Each row of the table belongs to one of 8 point defects in crystals that contain tin and shows its gap between filled and empty levels and maximum atomic spin moment, as VASP calculates them with HSE06. The crystal structures come from an earlier relaxation with PBEsol.

```
crystal   crystal structure                                     defect  gap between filled and empty levels (eV)  max. spin moment of an atom (μB)
SnS2                      –  Sn-on-S antisite, sheet, cell of 36 atoms                                     0.795                             0.317
SnPS3                     –                              25% Tl, sheet                                     0.546                             0.240
Sn3Se2S4                  –           P-doped, sheet, cell of 27 atoms                                     0.435                             0.206
SnPbTe2                R-3m        Te-on-Pb antisite, cell of 28 atoms                                     0.129                             0.000
Sn3Se5S                   –          Sb-doped, sheet, cell of 27 atoms                                     0.088                             0.203
SnO2               P4_2/mnm               Sn vacancy, cell of 23 atoms                                     0.000                             0.556
SnSeS                     –                            14.3% Cl, sheet                                     0.000                             0.097
Sn2SeS3                R-3m                 Bi-doped, cell of 24 atoms                                     0.000                             0.293
```

Across the table, the gap between filled and empty levels and the maximum atomic spin moment vary without any evident connection.